## Films that contain phosphorus, calculated work function and density of states near the Fermi level

The work function and density of states near the Fermi level of 19 films that contain phosphorus in this table come from PBEsol calculations in GPAW. Before these calculations, each structure was relaxed with PBE.

```json
[
  {"crystal": "Ga3In3Bi4P2(001)", "crystal structure": "–", "film": "15 Å, P at the surface", "work function (eV)": 5.241, "DOS within 0.2 eV of the Fermi level (states/eV per atom)": 0.418},
  {"crystal": "HfP(001)", "crystal structure": "rock salt", "film": "13.1 Å", "work function (eV)": 3.829, "DOS within 0.2 eV of the Fermi level (states/eV per atom)": 0.483},
  {"crystal": "LiCdNi2P2(100)", "crystal structure": "–", "film": "8 Å, Cd at the surface", "work function (eV)": 4.627, "DOS within 0.2 eV of the Fermi level (states/eV per atom)": 0.648},
  {"crystal": "Li2GaPTe(110)", "crystal structure": "P4/mmm", "film": "7.7 Å", "work function (eV)": 4.564, "DOS within 0.2 eV of the Fermi level (states/eV per atom)": 0.365},
  {"crystal": "WP(100)", "crystal structure": "Pnma", "film": "11.5 Å", "work function (eV)": 5.005, "DOS within 0.2 eV of the Fermi level (states/eV per atom)": 0.490},
  {"crystal": "Zr3P2S(110)", "crystal structure": "–", "film": "8 Å, P at the surface", "work function (eV)": 3.858, "DOS within 0.2 eV of the Fermi level (states/eV per atom)": 0.551},
  {"crystal": "VP(10-10)", "crystal structure": "NiAs type", "film": "13.6 Å", "work function (eV)": 4.838, "DOS within 0.2 eV of the Fermi level (states/eV per atom)": 0.852},
  {"crystal": "InP(10-10)", "crystal structure": "–", "film": "10 Å, P at the surface", "work function (eV)": 5.337, "DOS within 0.2 eV of the Fermi level (states/eV per atom)": 0.482},
  {"crystal": "GaAuAsP(11-20)", "crystal structure": "R3m", "film": "3.9 Å", "work function (eV)": 5.214, "DOS within 0.2 eV of the Fermi level (states/eV per atom)": 0.418},
  {"crystal": "LiNiP(100)", "crystal structure": "–", "film": "8 Å, Li at the surface", "work function (eV)": 4.420, "DOS within 0.2 eV of the Fermi level (states/eV per atom)": 0.581},
  {"crystal": "Nb2AsP(010)", "crystal structure": "Imm2", "film": "5.1 Å", "work function (eV)": 4.468, "DOS within 0.2 eV of the Fermi level (states/eV per atom)": 0.973},
  {"crystal": "TaNbP2(100)", "crystal structure": "Imm2", "film": "10.0 Å", "work function (eV)": 4.686, "DOS within 0.2 eV of the Fermi level (states/eV per atom)": 0.508},
  {"crystal": "WP2(010)", "crystal structure": "Cmc2_1", "film": "11.2 Å", "work function (eV)": 4.943, "DOS within 0.2 eV of the Fermi level (states/eV per atom)": 0.391},
  {"crystal": "Mn3Bi2P(10-10)", "crystal structure": "–", "film": "11 Å, P at the surface", "work function (eV)": 4.654, "DOS within 0.2 eV of the Fermi level (states/eV per atom)": 0.508},
  {"crystal": "In2SbP(11-20)", "crystal structure": "–", "film": "8 Å, P at the surface", "work function (eV)": 4.096, "DOS within 0.2 eV of the Fermi level (states/eV per atom)": 0.386},
  {"crystal": "AlIn2P3(10-10)", "crystal structure": "P-3m1", "film": "13.2 Å", "work function (eV)": 4.552, "DOS within 0.2 eV of the Fermi level (states/eV per atom)": 0.266},
  {"crystal": "In5As3P2(001)", "crystal structure": "–", "film": "14 Å, P at the surface", "work function (eV)": 4.606, "DOS within 0.2 eV of the Fermi level (states/eV per atom)": 0.654},
  {"crystal": "Co2PBr(11-20)", "crystal structure": "P-6m2", "film": "6.5 Å", "work function (eV)": 4.779, "DOS within 0.2 eV of the Fermi level (states/eV per atom)": 0.971},
  {"crystal": "HfMoP2(010)", "crystal structure": "Imm2", "film": "6.8 Å", "work function (eV)": 4.658, "DOS within 0.2 eV of the Fermi level (states/eV per atom)": 0.672}
]
```

Sorting by the work function leaves the density of states near the Fermi level without a clear pattern.